### Volume per atom and density across a set of crystals that contain tantalum

We calculated the volume per atom and density of 13 crystals that contain tantalum with SevenNet-0, using SevenNet. The results are shown in the table below. The column with the mean atomic mass is different from the others, because it depends only on the formula and not on any calculation.

```
crystal      structure  volume per atom (Å³)  mean atomic mass (u)  density (g/cm³)
TaBi            I4_1md                 24.02                 195.0           13.476
Ta4CoNi         P4/mmm                 17.29                 140.2           13.472
Ta3In5           Im-3m                 20.66                 139.6           11.224
Ta2C         CdI2 type                 14.03                 124.6           14.753
Ta9Co2S6         P-62m                 18.06                 114.0           10.486
TaNbSe5           I4mm                 40.73                  95.5            3.894
ZrTaC              R3m                 15.42                  94.7           10.199
TiTaP2          P4/mmm                 15.59                  72.7            7.742
Y2TaN3O           Immm                 13.76                  59.5            7.183
LiTaNbInN4       I-4m2                 11.00                  56.5            8.519
ScTa2GaO8         Imm2                 11.71                  50.4            7.145
SrLi2TaNbO7       I4mm                 12.32                  40.6            5.476
TaAlSiGeO8       I-4m2                 10.34                  36.4            5.843
```

Comparing any two crystals in the table, the one with the higher mean atomic mass will usually have the larger volume per atom too. This is a general pattern rather than a rule without exceptions. We can see an exception when we compare Ta4CoNi with TaNbSe5. Ta4CoNi has the higher mean atomic mass (140.2 u against 95.5 u), and yet its volume per atom of 17.29 Å³ is smaller than the 40.73 Å³ of TaNbSe5. Let us look at one more case that does not follow the pattern. For Ta2C the mean atomic mass is 124.6 u and for TiTaP2 it is 72.7 u, so Ta2C has the higher mean atomic mass. Even so, its volume per atom of 14.03 Å³ is smaller than the value of 15.59 Å³ for TiTaP2. We should add that whether every one of these crystals can be made is not something these calculations reveal. Some of them are only on paper.